Table lists 13 crystals of space group Immm with volume per atom and Drude plasma energy, calculated with PBEsol in VASP 6.6.1.

```
crystal   volume per atom (Å³)  Drude plasma energy (eV)
Zr2VC3                    11.4                     4.275
Hf2AlSi2                  16.4                     4.368
TiV2C3                     9.1                     5.032
Pd2Mo                     14.5                     5.607
CoMo3                     14.2                     5.669
Cu2Ru                     12.2                     6.351
TiMo3                     15.3                     6.427
TiTa2C3                   10.6                     6.659
Ni2Pd                     11.9                     6.678
PtRu2                     13.9                     7.001
ScZr2N3                   11.6                     7.022
Hf3CN2                    11.6                     7.334
NbMo3                     15.8                     7.706
```

In this set, volume per atom does not follow Drude plasma energy in any clear way.